### Results for point defects in crystals that contain manganese: maximum gap near the Fermi level and maximum atomic spin moment

For each of 9 point defects in crystals that contain manganese, the table gives the maximum gap near the Fermi level and maximum atomic spin moment as calculated with HSE06 in the unnamed code. The crystal structures used here had been relaxed beforehand with PBEsol.

```
crystal     crystal structure                                               defect  max. gap near the Fermi level (eV)  max. spin moment of an atom (μB)
Na6MnCl8                Fm-3m           Cl vacancy (5-fold site), cell of 29 atoms                               2.961                               4.5
MnBi2Se4                 C2/m           Se vacancy (site 3 of 4), cell of 27 atoms                               0.859                               4.4
CsMnSb                 P4/nmm                    Mn interstitial, cell of 25 atoms                               0.280                               4.3
MnZnAl4Te8                 C2           Al vacancy (site 2 of 2), cell of 27 atoms                               1.026                               4.3
MnNiF4                   Cmmm  F vacancy (next to 1 Mn and 2 Ni), cell of 23 atoms                               1.815                               4.2
BaLa2MnS5              I4/mcm                           Lu-doped, cell of 36 atoms                               1.710                               4.2
V2Mn2O7                  C2/m            O vacancy (3-fold site), cell of 32 atoms                               0.221                               4.0
MgMn4O6                   P-1                           Fe-doped, cell of 33 atoms                               1.639                               3.9
Ca2Ti2MnO8               C2/m                     F interstitial, cell of 27 atoms                               2.584                               2.5
```

Across the table, the maximum atomic spin moment and the maximum gap near the Fermi level vary without a clear pattern between them. In this set, the Cl vacancy in Na6MnCl8 has the largest maximum gap near the Fermi level and the O vacancy in V2Mn2O7 the smallest maximum gap near the Fermi level, with values of 2.961 eV and 0.221 eV.